# Mean nearest-neighbour distance and surface energy of films with (11-20) faces that contain indium

Here we look at 10 films with (11-20) faces that contain indium. Their mean nearest-neighbour distance and surface energy were calculated in MACE 0.3.16 with MACE-MPA-0, and the table below shows the results.

```
crystal           crystal structure   film  mean nearest-neighbour distance (Å)  surface energy (J/m²)
InAlSb2(11-20)                 P3m1  4.5 Å                                 2.69                  0.363
AlGaInAs3(11-20)               P3m1  4.2 Å                                 2.47                  0.476
GaInP2(11-20)                   R3m  8.1 Å                                 2.41                  0.564
GaIn2As3(11-20)                P3m1  8.4 Å                                 2.56                  0.445
Al5In2(11-20)                  R-3m  6.2 Å                                 2.77                  0.488
AlInCu2O4(11-20)              P-3m1  4.7 Å                                 1.88                  0.892
InBP2(11-20)                   P3m1  3.6 Å                                 2.05                  0.118
InBPN(11-20)                   P3m1  8.4 Å                                 1.77                  0.504
GaInBi2(11-20)                 P3m1  9.2 Å                                 2.80                  0.222
Sc4GaIn(11-20)                P-6m2  7.4 Å                                 2.95                  1.113
```

If you compare the surface energy with the mean nearest-neighbour distance, you will not find a consistent pattern in this table. As for the surface energy, the two ends of the range are marked by Sc4GaIn(11-20) with 1.113 J/m² and by InBP2(11-20) with 0.118 J/m².